### Crystals of space group C2: density, band gap and volume per atom

Using CP2K with PBE, we calculated the density, band gap and volume per atom for 11 crystals of space group C2. The table shows what came out. A calculation of this type does not establish that a crystal can be made, and some of the crystals considered here exist only on paper.

| crystal | density (g/cm³) | band gap (eV) | volume per atom (Å³) |
|---|---|---|---|
| Zr2SiGeO8 | 2.3 | 4.64 | 24.846 |
| ZrTi2O6 | 2.4 | 3.64 | 21.576 |
| TiC2O6 | 3.0 | 3.16 | 10.191 |
| Ge2SnO6 | 4.3 | 2.43 | 15.382 |
| BaTi2O5 | 4.9 | 2.18 | 13.264 |
| LiNb2AgN3F3 | 4.9 | 1.21 | 13.440 |
| Al8Cu3Rh | 4.6 | 0.00 | 15.170 |
| Ti2AlSi2Ge | 4.6 | 0.00 | 15.283 |
| Cu3Pt7 | 17.4 | 0.00 | 14.840 |
| Ti2RuSeS2 | 6.0 | 0.00 | 15.734 |
| TiMoN | 7.1 | 0.00 | 12.223 |

Crystals with a higher density mostly have a smaller band gap. Not every pair fits. BaTi2O5 has a density of 4.9 g/cm³ and Al8Cu3Rh one of 4.6 g/cm³, so the density of BaTi2O5 is higher, but the band gap of BaTi2O5 is larger: 2.18 eV, compared with 0.00 eV for Al8Cu3Rh. The 5 crystals that contain oxygen have a mean band gap of 3.21 eV, the others one of 0.20 eV.